**Maximum shift of a host atom and outward shift of the neighbours of point defects in crystals that contain aluminium, calculated values**

Listed in this table are 12 point defects in crystals that contain aluminium, together with their maximum shift of a host atom and outward shift of the neighbours. All values were calculated with PBE using VASP 6.6.1.

| crystal | crystal structure | defect | max. shift of a host atom (Å) | mean outward shift of neighbours (Å) |
|---|---|---|---|---|
| AlCo | P2_13 | Co-on-Al antisite, cell of 32 atoms | 0.079 | -0.031 |
| AlGa3In2Sb6 | Cm | In-on-Sb antisite (site 1 of 6), cell of 24 atoms | 0.099 | -0.002 |
| AlGa2As3 | Cm | As-on-Al antisite (site 2 of 2), cell of 24 atoms | 0.156 | 0.115 |
| Al4InP5 | R3m | Al vacancy (site 2 of 4), cell of 29 atoms | 0.107 | -0.007 |
| Sc3AlN4 | I4/mmm | Sc vacancy (site 2 of 2), cell of 31 atoms | 0.169 | 0.120 |
| Al3In2Sb5 | R3m | In-on-Al antisite (site 1 of 3), cell of 30 atoms | 0.144 | 0.126 |
| Al4Ga3As7 | R3m | As vacancy (site 1 of 7), cell of 41 atoms | 0.367 | -0.263 |
| AlPt | P2_13 | Al vacancy, cell of 31 atoms | 0.071 | 0.009 |
| Hf2Al3Cu | R-3m | Al-on-Cu antisite, cell of 24 atoms | 0.085 | 0.077 |
| Al2GaAs2P | Imm2 | As vacancy, cell of 29 atoms | 0.498 | -0.209 |
| Ti4AlMo2Sn | R-3m | Al-on-Sn antisite, cell of 32 atoms | 0.057 | -0.055 |
| Al2NiRu | P4/mmm | Ru vacancy, cell of 31 atoms | 0.048 | -0.022 |

No clear relation between the maximum shift of a host atom and the outward shift of the neighbours can be discerned in this table. Taking separately the 3 crystals that contain arsenic, one obtains a mean maximum shift of a host atom of 0.340 Å. The remaining crystals give 0.095 Å. Of the crystals in the table, the As vacancy in Al2GaAs2P has the largest maximum shift of a host atom, at 0.498 Å, and the Ru vacancy in Al2NiRu the smallest, at 0.048 Å.